## Calculated formation energy and net spin moment per atom: crystals of space group P4/nmm

The table below collects the formation energy and net spin moment per atom for 10 crystals of space group P4/nmm, computed with PBEsol in VASP 6.6.1. As for the mean atomic mass, that's read straight off the formula rather than computed.

| crystal | formation energy (eV/atom) | mean atomic mass (u) | net moment per atom (μB) |
|---|---|---|---|
| MnCdSb2 | 0.19 | 102.72 | 0.00 |
| CrWSbO | −0.45 | 93.40 | 0.00 |
| LuCrAsS | −0.88 | 83.49 | 0.00 |
| CrWAsO | −0.60 | 81.69 | 0.00 |
| CoCu4Ag2Rh | 0.22 | 78.97 | 0.21 |
| CoNiCu4Ag2 | 0.21 | 73.44 | 0.16 |
| CrWPO | −0.72 | 70.70 | 0.00 |
| MnZnGe | −0.09 | 64.32 | 0.62 |
| Mn2Ni | −0.01 | 56.19 | 0.30 |
| KCeTiO4 | −3.03 | 41.58 | 0.10 |

On average, the 3 crystals that contain manganese come to a net spin moment per atom of 0.31 μB, while the remaining crystals average 0.07 μB. Broadly, crystals with a higher mean atomic mass have a smaller net spin moment per atom, though not every pair follows this.

One exception is CoCu4Ag2Rh against CrWPO: CoCu4Ag2Rh has the higher mean atomic mass (78.97 u against 70.70 u), yet its net spin moment per atom is larger, 0.21 μB against 0.00 μB. A further pair goes against the trend. Comparing MnZnGe with KCeTiO4, the mean atomic mass is 64.32 u against 41.58 u, so MnZnGe has the higher mean atomic mass, while its net spin moment per atom comes out larger: 0.62 μB against 0.10 μB.